Band gaps of crystals of two elements

The table below lists the band gaps of 9 crystals of two elements, which we calculate with PBE+D3(BJ) in CP2K 2026.2. A relaxation with PBE provides the crystal structures for these calculations. Unlike the other values, the mean atomic mass follows directly from the formula.

```
crystal	band gap (eV)	mean atomic mass (u)
Tl2Au (I4/mcm)	0.0	202
CuAu (CsCl type)	0.0	130
Si3Sn2 (Imm2)	0.0	64
SnO2 (P6_222)	1.8	50
CuP2 (P2_1/c)	0.8	42
GeO2 (P6_222)	2.9	35
ZnAl4 (R-3m)	0.0	35
SiO2 (P6_222)	5.5	20
CO2 (P6_222)	6.0	15
```

Crystals with a larger band gap mostly have a lower mean atomic mass. Compare SnO2 with ZnAl4: SnO2 has the larger band gap, 1.8 eV against 0.0 eV, while its mean atomic mass of 50 u is higher than the 35 u of ZnAl4.

Averaging the band gap gives 4.0 eV over the 4 crystals that contain oxygen and 0.2 eV over the others. We see a steady fall of the band gap in the series CO2 6.0 eV, SiO2 5.5 eV, GeO2 2.9 eV, SnO2 1.8 eV, in which one element moves down its group.